Crystals of space group P3m1 that contain gold: longitudinal speed of sound, c-axis Drude plasma energy and lattice parameter a

I calculated the longitudinal speed of sound, c-axis Drude plasma energy and lattice parameter a for 8 crystals of space group P3m1 that contain gold with PBEsol, using VASP 6.6.1, and put the results in the table below.

<table>
<tr><th>crystal</th><th>longitudinal speed of sound (km/s)</th><th>c-axis Drude plasma energy (eV)</th><th>a (Å)</th></tr>
<tr><td>In2Ni2Au</td><td>4.127</td><td>4.209</td><td>4.284</td></tr>
<tr><td>In2AuPd2</td><td>3.778</td><td>4.834</td><td>4.464</td></tr>
<tr><td>InAuPdSb</td><td>3.722</td><td>5.052</td><td>4.164</td></tr>
<tr><td>InAuPd2</td><td>3.694</td><td>5.284</td><td>2.972</td></tr>
<tr><td>AuPdSnSb</td><td>3.705</td><td>5.531</td><td>4.216</td></tr>
<tr><td>In2Cu2Au</td><td>3.837</td><td>5.744</td><td>4.376</td></tr>
<tr><td>InCu2Au</td><td>3.620</td><td>7.144</td><td>2.908</td></tr>
<tr><td>InAg2Au</td><td>3.409</td><td>7.313</td><td>2.992</td></tr>
</table>

The highest c-axis Drude plasma energy here belongs to InAg2Au, at 7.313 eV. The lowest c-axis Drude plasma energy belongs to In2Ni2Au, at 4.209 eV. There is a general tendency for the c-axis Drude plasma energy to be lower where the longitudinal speed of sound is higher, with some exceptions.

In2Cu2Au and InAuPdSb go against it. The longitudinal speed of sound of In2Cu2Au is higher than that of InAuPdSb (3.837 km/s and 3.722 km/s), but the c-axis Drude plasma energy of In2Cu2Au is higher: 5.744 eV compared with 5.052 eV. For the 4 crystals that contain palladium, the mean c-axis Drude plasma energy is 5.175 eV. For all the others it is 6.103 eV.